Calculated density of states near the Fermi level and maximum atomic spin moment of point defects in crystals that contain silicon

Using CP2K with PBE, the density of states near the Fermi level and maximum atomic spin moment were calculated for 6 point defects in crystals that contain silicon, and the results are collected below. All calculations start from geometries previously relaxed with PBEsol.

```
crystal   crystal structure                                           defect  DOS within 0.4 eV of the Fermi level (states/eV per atom)  max. spin moment of an atom (μB)
CeRu2Si2             I4/mmm                                           25% Ni                                                       1.04                              0.00
Co3PtSi4                 R3                                         12.5% Ni                                                       0.54                              0.34
ScMnSi                P-62m                                         16.7% As                                                       0.55                              2.51
Co3RuSi4                 R3                                         12.5% Al                                                       0.51                              0.47
TaSi4C5                P3m1                       Ti-doped, cell of 40 atoms                                                       0.18                              0.28
LaMn2Si2             I4/mmm  10% Sb, −1.5% biaxial strain in the (001) plane                                                       0.58                              2.19
```

The maximum atomic spin moment ranges from 0.00 μB for CeRu2Si2 with 25% Ni to 2.51 μB for ScMnSi with 16.7% As. No clear relation between maximum atomic spin moment and density of states near the Fermi level is evident in this table.